For 6 antimony-doped crystals that contain germanium, change in volume per atom, substitution energy and distance to the site's neighbours were computed using PET-MAD-S 1.6 in UPET, and the results are collected below.

| crystal | crystal structure | defect | change in volume (%) | substitution energy (eV) | mean distance to neighbours (Å) |
|---|---|---|---|---|---|
| Si3Ge3N8 | Pm | Sb-doped, cell of 28 atoms | 2.829 | 3.28 | 1.94 |
| Si6Ge | R3m | Sb-doped, cell of 42 atoms | 1.106 | 0.83 | 2.56 |
| Zr5TaGe4 | P4/m | Sb-doped, cell of 30 atoms | 1.474 | 0.70 | 2.88 |
| SiGe7 | Amm2 | Sb-doped, cell of 32 atoms | 2.543 | 0.65 | 2.64 |
| SiGeSn2O8 | Imm2 | Sb-doped, cell of 48 atoms | -0.236 | 0.91 | 1.98 |
| SiGe6 | C2/m | Sb-doped, cell of 28 atoms | 2.248 | 0.72 | 2.63 |

Within this set, the substitution energy cannot be read off from the change in volume per atom. Between Sb-doped SiGeSn2O8 (-0.236 %) and Sb-doped Si3Ge3N8 (2.829 %) lies the whole spread of change in volume per atom in this table.

Defect energies are for neutral defects, with atoms exchanged with the pure elements.